**Computed Poisson's ratio and isotopically pure lattice thermal conductivity at 300 K of selected crystals that contain gallium**

For 6 crystals that contain gallium, the Poisson's ratio and isotopically pure lattice thermal conductivity at 300 K were calculated with UPET at the PET-MAD-S 1.6 level. The results are given in the table.

```
crystal     structure  Poisson's ratio  lattice thermal conductivity at 300 K, single isotopes (W/(m K))
GaIn6Sb7          R3m           0.2888                                                                11
Ga4SbAsP2        Pmm2           0.2397                                                                27
Al4GaP5           I-4           0.2499                                                                41
Ga7Sb6As          R3m           0.2492                                                                23
Al2Ga2SbP3       Amm2           0.2589                                                                25
GaIn5BiP5        Pmm2           0.3135                                                                 6
```

Crystals with a higher isotopically pure lattice thermal conductivity at 300 K tend to have a lower Poisson's ratio. Al4GaP5 goes against this: its isotopically pure lattice thermal conductivity at 300 K is higher than that of Ga4SbAsP2 (41 W/(m K) against 27 W/(m K)), yet its Poisson's ratio is higher (0.2499 against 0.2397). Among the crystals listed, the Poisson's ratio is highest for GaIn5BiP5, at 0.3135, and lowest for Ga4SbAsP2, at 0.2397.